### Density and maximum zone-centre phonon frequency without LO shift of crystals that contain boron

For 11 crystals that contain boron, the density and maximum zone-centre phonon frequency without LO shift were calculated with SevenNet-l3i5, using SevenNet 0.13.0, and are listed in the table.

```json
[
  {"crystal": "B7SbN6", "structure": "I-4m2", "density (g/cm³)": 4.6, "max. phonon at Γ, no LO shift (cm⁻¹)": 1115.7},
  {"crystal": "GaBAs2", "structure": "R3m", "density (g/cm³)": 5.2, "max. phonon at Γ, no LO shift (cm⁻¹)": 546.6},
  {"crystal": "Mn2GaB", "structure": "Pmn2_1", "density (g/cm³)": 7.2, "max. phonon at Γ, no LO shift (cm⁻¹)": 631.8},
  {"crystal": "SmB5C", "structure": "P4mm", "density (g/cm³)": 5.3, "max. phonon at Γ, no LO shift (cm⁻¹)": 1328.1},
  {"crystal": "MnCr4FeB4", "structure": "P4/m", "density (g/cm³)": 6.7, "max. phonon at Γ, no LO shift (cm⁻¹)": 636.0},
  {"crystal": "SrB6", "structure": "Pm-3m", "density (g/cm³)": 3.4, "max. phonon at Γ, no LO shift (cm⁻¹)": 1156.2},
  {"crystal": "Zn3BN3", "structure": "P4/mmm", "density (g/cm³)": 5.5, "max. phonon at Γ, no LO shift (cm⁻¹)": 1611.6},
  {"crystal": "TaB", "structure": "rock salt", "density (g/cm³)": 12.9, "max. phonon at Γ, no LO shift (cm⁻¹)": 556.3},
  {"crystal": "AlBSbAs", "structure": "P3m1", "density (g/cm³)": 4.6, "max. phonon at Γ, no LO shift (cm⁻¹)": 579.7},
  {"crystal": "AlBBiAs", "structure": "P3m1", "density (g/cm³)": 5.9, "max. phonon at Γ, no LO shift (cm⁻¹)": 587.1},
  {"crystal": "InBN2", "structure": "R3m", "density (g/cm³)": 5.9, "max. phonon at Γ, no LO shift (cm⁻¹)": 1144.0}
]
```

The maximum zone-centre phonon frequency without LO shift is highest for Zn3BN3 and lowest for GaBAs2, with values of 1611.6 cm⁻¹ and 546.6 cm⁻¹. No clear trend links the density to the maximum zone-centre phonon frequency without LO shift in the data shown. Compare GaBAs2 (density 5.2 g/cm³, maximum zone-centre phonon frequency without LO shift 546.6 cm⁻¹) with SmB5C (density 5.3 g/cm³, maximum zone-centre phonon frequency without LO shift 1328.1 cm⁻¹): the first property is nearly equal, the second is not.